Crystals of space group R-3m: volume per atom and density of states near the Fermi level

For 11 crystals of space group R-3m, the volume per atom and density of states near the Fermi level were calculated with PBEsol. The calculations were done in VASP. The table shows the results.

```
crystal     volume per atom (Å³)  DOS within 0.2 eV of the Fermi level (states/eV per atom)
Zr2V3Mn                     15.4                                                      1.183
Nb4Te3                      20.5                                                      1.090
Ca4Li2CdAg                  26.8                                                      0.918
Ta2Nb3As5                   17.7                                                      0.792
ZnNi                        11.6                                                      0.725
TaBiTe4                     28.7                                                      0.662
CrMoN2                       9.2                                                      0.642
FeCoSi4                     12.6                                                      0.581
BaNa6As                     34.0                                                      0.538
Sr2InTlHg4                  26.1                                                      0.479
Hf4WC5                      11.7                                                      0.201
```

In this table, the volume per atom and the density of states near the Fermi level are not clearly related. BaNa6As has a volume per atom of 34.0 Å³. This is the largest volume per atom in the table. CrMoN2 has the smallest volume per atom, at 9.2 Å³. In volume per atom, ZnNi and Hf4WC5 are very close, at 11.6 Å³ and 11.7 Å³. In density of states near the Fermi level, they are far apart, at 0.725 states/eV per atom and 0.201 states/eV per atom.